**Table of minimum direct gaps for crystals of space group Pm**

Calculations with LAK in VASP 6.6.1 gave minimum direct gaps for 12 crystals of space group Pm, as tabulated below. The calculations used structures previously relaxed with PBEsol. Mean atomic mass comes directly from the chemical formula, not from the calculations.

```
crystal	minimum direct gap (eV)	mean atomic mass (u)
AlInSbAs	0.4	84.62
Pb6Te2Se3S	1.0	147.28
Al2Ga4SbAs5	1.0	69.10
MgZnCd2O4	1.2	47.31
KAgH2O2	1.6	30.16
TaVO5	1.7	44.56
Zn4TeSe2S	1.9	72.39
NaAgH2O2	2.2	27.48
LiAgH2O2	2.2	24.80
HfSi2GeO8	2.8	36.27
Al4Ga3InN8	3.1	34.00
BaSnC2S2N2Cl2	3.3	44.31
```

BaSnC2S2N2Cl2 has the largest minimum direct gap, 3.3 eV, and AlInSbAs the smallest, 0.4 eV. Mean atomic mass and minimum direct gap tend to move in opposite directions: where mean atomic mass is higher, minimum direct gap is usually smaller. Compare BaSnC2S2N2Cl2 and NaAgH2O2: BaSnC2S2N2Cl2 has the higher mean atomic mass (44.31 u, 27.48 u), yet its minimum direct gap of 3.3 eV is larger than that of NaAgH2O2, 2.2 eV. The same deviation appears for Al4Ga3InN8 and LiAgH2O2. With 34.00 u against 24.80 u, the mean atomic mass of Al4Ga3InN8 is higher. Its minimum direct gap, 3.1 eV, is nevertheless larger than that of LiAgH2O2, 2.2 eV. TaVO5 and BaSnC2S2N2Cl2 have nearly the same mean atomic mass, 44.56 u and 44.31 u, but clearly different minimum direct gap: 1.7 eV against 3.3 eV.